# Density, minimum direct gap, mean nearest-neighbour distance and formation energy of crystals of two elements

The following table holds calculated density, minimum direct gap, mean nearest-neighbour distance and formation energy for 9 crystals of two elements. VASP was used with r2SCAN for all of them.

```
crystal  structure  density (g/cm³)  minimum direct gap (eV)  mean nearest-neighbour distance (Å)  formation energy (eV/atom)
Mg3As2       P-3m1              3.5                      1.7                               2.6607                       -0.77
GeSe2     P4_12_12              4.6                      1.8                               2.3542                       -0.25
Cs2Se         Fdd2              3.9                      2.5                               3.5298                       -1.21
CaTe     rock salt              4.3                      3.1                               3.1948                       -1.91
BeS      NiAs type              2.8                      4.0                               2.3137                       -0.65
CaO      rock salt              3.4                      4.6                               2.4032                       -3.25
ZnF2      fluorite              5.5                      4.9                               2.1622                       -2.47
SiO2          Ama2              2.2                      6.4                               1.6113                       -3.05
LiF      CsCl type              2.7                     10.0                               2.1694                       -2.91
```

As a rule, a larger minimum direct gap goes with a lower formation energy in this table. Compare BeS with Cs2Se. BeS has a minimum direct gap of 4.0 eV, Cs2Se one of 2.5 eV. Still, BeS has a higher formation energy, with -0.65 eV/atom against -1.21 eV/atom. The highest formation energy in the table belongs to GeSe2, at -0.25 eV/atom. The lowest belongs to CaO, at -3.25 eV/atom.